Density, band gap and lattice parameter c of crystals of space group P6_222 that contain tin from calculation

The following table reports calculated density, band gap and lattice parameter c for 6 crystals of space group P6_222 that contain tin, obtained with PBE in VASP.

<table>
<tr><th>crystal</th><th>density (g/cm³)</th><th>band gap (eV)</th><th>c (Å)</th></tr>
<tr><td>SnO2</td><td>3.58</td><td>1.8</td><td>6.648</td></tr>
<tr><td>SnS2</td><td>2.72</td><td>0.9</td><td>7.755</td></tr>
<tr><td>MoSn2</td><td>9.28</td><td>0.2</td><td>7.493</td></tr>
<tr><td>SnSe2</td><td>3.54</td><td>0.2</td><td>8.021</td></tr>
<tr><td>HfSn2</td><td>10.14</td><td>0.0</td><td>7.674</td></tr>
<tr><td>WSn2</td><td>11.69</td><td>0.0</td><td>7.524</td></tr>
</table>

The band gap declines steadily along SnO2 1.8 eV, SnS2 0.9 eV, SnSe2 0.2 eV, a series in which one element descends through its group while the rest of the composition is unchanged. In general, the density decreases as the band gap increases, so that a larger band gap mostly goes with a lower density. Comparing SnO2 and SnS2 shows a deviation from this behaviour, since SnO2 combines a larger band gap (1.8 eV against 0.9 eV) with a density that is higher (3.58 g/cm³ against 2.72 g/cm³).